### Calculation of Poisson's ratio and transverse speed of sound for crystals of space group C2/c

In the table, calculated values of the Poisson's ratio and transverse speed of sound are given for 18 crystals of space group C2/c. The calculations were performed with MACE 0.3.16 at the MACE-MPA-0 level. The mean atomic mass is not a result of the calculations but follows directly from the chemical formula.

| crystal | Poisson's ratio | mean atomic mass (u) | transverse speed of sound (km/s) |
|---|---|---|---|
| Fe2Pd | 0.378 | 72.7 | 2.074 |
| CaAg2O2 | 0.366 | 57.6 | 1.466 |
| Au2GeO2 | 0.362 | 99.7 | 1.303 |
| LaNbSe4 | 0.356 | 91.3 | 1.548 |
| NaFeSn2O6 | 0.333 | 41.2 | 2.369 |
| Ga2GeO5 | 0.323 | 36.5 | 3.316 |
| Cu2GeO2 | 0.321 | 46.3 | 1.998 |
| FeH2SeO5 | 0.315 | 24.1 | 2.345 |
| ScInSi2O7 | 0.310 | 29.8 | 4.004 |
| LaBiO4 | 0.308 | 68.6 | 2.529 |
| LuYSi2O7 | 0.307 | 39.3 | 3.574 |
| Sr2MgPd2 | 0.286 | 82.5 | 1.944 |
| ZrTi2N3 | 0.281 | 38.2 | 4.567 |
| LaScO3 | 0.278 | 46.4 | 3.580 |
| Ga2Ge2O7 | 0.270 | 36.1 | 3.184 |
| Ga2Si2O7 | 0.258 | 28.0 | 4.019 |
| SiGe2SnO8 | 0.250 | 35.0 | 4.676 |
| MgZnSi2O6 | 0.232 | 24.2 | 4.155 |

The Poisson's ratio ranges from 0.232 for MgZnSi2O6 to 0.378 for Fe2Pd. Crystals with a higher transverse speed of sound tend to have a lower Poisson's ratio. Ga2GeO5 goes against this: its transverse speed of sound is higher than that of Sr2MgPd2 (3.316 km/s against 1.944 km/s), yet its Poisson's ratio is higher (0.323 against 0.286). When the crystals are divided according to whether they contain silicon, mean Poisson's ratios of 0.271 (for the 5 that do) and 0.321 (for the others) are found.